The table lists Fermi velocity and degree of spin polarisation near the Fermi level for 9 crystals that contain silicon, calculated with PBEsol in FLEUR MaX-R8.1. Structures were relaxed beforehand with PBE.

| crystal | mean Fermi velocity (×10⁵ m/s) | degree of spin polarisation (%) |
|---|---|---|
| MnCo2Si (Heusler) | 5.05 | 99.3 |
| MnAuSi (half-Heusler) | 9.41 | 94.3 |
| MnAgSi (half-Heusler) | 8.65 | 65.6 |
| MnPtSi (half-Heusler) | 5.04 | 42.1 |
| MnHgSi (half-Heusler) | 5.24 | 34.3 |
| CoNiSi2 (Pmm2) | 3.64 | 24.4 |
| NiMoSi (half-Heusler) | 2.01 | 19.0 |
| MnSi (zinc blende) | 4.71 | 14.3 |
| CrSi2 (fluorite) | 4.48 | 9.1 |

With 99.3 %, MnCo2Si tops the table in degree of spin polarisation near the Fermi level. At the bottom is CrSi2, with 9.1 %. A higher Fermi velocity mostly goes with a higher degree of spin polarisation near the Fermi level. Compared with MnCo2Si, MnAgSi has a higher Fermi velocity (8.65 ×10⁵ m/s, 5.05 ×10⁵ m/s) and still a lower degree of spin polarisation near the Fermi level (65.6 %, 99.3 %). The 6 crystals that contain manganese have a mean degree of spin polarisation near the Fermi level of 58.3 %, the others one of 17.5 %. MnCo2Si and MnPtSi have nearly the same Fermi velocity (5.05 ×10⁵ m/s, 5.04 ×10⁵ m/s) but clearly different degrees of spin polarisation near the Fermi level (99.3 %, 42.1 %).